# Table: maximum shift of a host atom and defect formation energy for oxygen interstitials in crystals that contain fluorine

For 6 oxygen interstitials in crystals that contain fluorine I calculated the maximum shift of a host atom and defect formation energy with PBEsol, using VASP, and the following table sets out the results.

```
crystal    crystal structure                            defect  max. shift of a host atom (Å)  defect formation energy (eV)
Na2CuF4               P2_1/c  O interstitial, cell of 29 atoms                            1.8                          1.75
KMgF3       cubic perovskite  O interstitial, cell of 41 atoms                            1.1                          3.43
Cs3HF2                  Immm  O interstitial, cell of 31 atoms                            0.9                         -3.52
RhF3                    R-3c  O interstitial, cell of 33 atoms                            1.1                          2.02
Zr3PbO4F6              Fm-3m  O interstitial, cell of 29 atoms                            0.2                          3.16
NiF2                  rutile  O interstitial, cell of 25 atoms                            1.5                          2.64
```

I find the largest maximum shift of a host atom for the O interstitial in Na2CuF4, at 1.8 Å, and the smallest for the O interstitial in Zr3PbO4F6, at 0.2 Å. In this set, the defect formation energy and the maximum shift of a host atom appear to vary independently of each other.

For the defect energies, atoms are exchanged with the pure elements, and the defects are neutral.